Debye temperature and Young's modulus for crystals that contain osmium

Each of the 17 crystals that contain osmium below appears with its Debye temperature and Young's modulus, computed with PET-OMat-S in UPET.

```
crystal         structure  elastic Debye temperature (K)  Young's modulus (GPa)
CoOs5                 R32                          426.9                  490.0
Co2Os                C2/c                          442.3                  339.6
Ta2OsW            Heusler                          341.1                  327.0
Ru3OsP8              C2/m                          589.4                  326.1
RuOsP4             P2_1/c                          551.1                  320.6
OsAsP            P2_12_12                          439.7                  285.4
ZrVMnOs             F-43m                          365.1                  208.1
FeOs2Sn           Heusler                          304.8                  207.2
Ti8Mn4BeOs3         Pm-3m                          405.3                  198.8
Ru3OsSb8             C2/m                          326.9                  177.3
MgOsO3                R-3                          419.7                  166.6
LaOs3Sn2           P6/mmm                          251.7                  146.2
ZrMnCrOs            I-4m2                          302.7                  145.6
In12FeOs3            Amm2                          270.9                  124.1
VOsSb        half-Heusler                          194.2                   70.8
KOs2S6              Fd-3m                          277.3                   69.5
ThOs2         cubic Laves                          131.4                   55.2
```

Among these crystals, the highest Young's modulus belongs to CoOs5, at 490.0 GPa, and the lowest to ThOs2, at 55.2 GPa. On the whole, the Young's modulus follows the Debye temperature, with a higher Debye temperature usually accompanied by a higher Young's modulus. For Ru3OsP8 and CoOs5, the tendency is reversed. Although Ru3OsP8 has the higher Debye temperature (589.4 K against 426.9 K), its Young's modulus of 326.1 GPa is lower than that of CoOs5, 490.0 GPa. The 3 crystals that contain phosphorus have a mean Young's modulus of 310.7 GPa, while the others average 194.7 GPa. Although the Debye temperature of CoOs5 (426.9 K) is close to that of MgOsO3 (419.7 K), their Young's modulus differs clearly, at 490.0 GPa and 166.6 GPa. Whether every crystal listed here can actually be made is not something these calculations reveal, and some are known only on paper.